We ran MACE-MPA-0 calculations in MACE on 12 crystals that contain tin, and the table shows the resulting shear modulus and volume per atom. The mean atomic mass in the table was not calculated but simply worked out from each formula.

| crystal | shear modulus (GPa) | mean atomic mass (u) | volume per atom (Å³) |
|---|---|---|---|
| In2Au2SnSb (Amm2) | 9.27 | 144 | 25.840 |
| SnPb4S5 (C2/m) | 24.22 | 111 | 26.797 |
| ZnSnTeC (R3m) | 14.67 | 81 | 21.573 |
| Hf5SnN8 (R-3m) | 72.27 | 80 | 13.228 |
| InCu6Sn (P-6m2) | 34.39 | 77 | 14.425 |
| Ni2CuSn (Heusler) | 27.97 | 75 | 13.331 |
| VCu2Sn (Ama2) | 38.87 | 74 | 14.924 |
| Mn5NiGeSn (Amm2) | 52.59 | 66 | 13.325 |
| LiMgPdSn (F-43m) | 33.03 | 64 | 17.248 |
| CdCu2SnO4 (C2/m) | 30.09 | 53 | 14.747 |
| Si2GeSnC2 (Imm2) | 48.72 | 45 | 15.241 |
| TiSi2SnO8 (Immm) | 135.22 | 29 | 9.738 |

The shear modulus ranges from 9.27 GPa for In2Au2SnSb up to 135.22 GPa for TiSi2SnO8. Sorting the table by shear modulus shows the volume per atom mostly falling, so crystals with a higher shear modulus usually have a smaller volume per atom. Si2GeSnC2 and Ni2CuSn break the pattern: Si2GeSnC2 has the higher shear modulus of the two (48.72 GPa versus 27.97 GPa), and still its volume per atom (15.241 Å³) is larger than that of Ni2CuSn (13.331 Å³).